Density and minimum optical phonon frequency, calculated with PBEsol in the unnamed code, for 8 crystals that contain lanthanum. Values are below.

\begin{tabular}{lrr}
\hline
crystal & density (g/cm³) & min. optical phonon at Γ (cm⁻¹) \\
\hline
LaYSc2O6 (P4/mmm) & 5.387 & -211 \\
La2Ag2Si3O10 (I4/mmm) & 6.587 & 26 \\
Ba3LaBi2 (Immm) & 6.643 & 35 \\
LaLuS3 (Pnma) & 5.810 & 37 \\
LaAu2B2 (I4/mmm) & 11.860 & 44 \\
La2Pd2Pb (P4/mbm) & 9.528 & 48 \\
LaLuSc2O6 (R3) & 6.469 & 112 \\
LaAl2 (P6/mmm) & 4.545 & 147 \\
\hline
\end{tabular}

Checked minimum optical phonon frequency against density. No clear relation in this set. For minimum optical phonon frequency, LaAl2 is at the top with 147 cm⁻¹ and LaYSc2O6 at the bottom with -211 cm⁻¹. Negative values in the phonon table are imaginary frequencies. The structure is not stable in this form.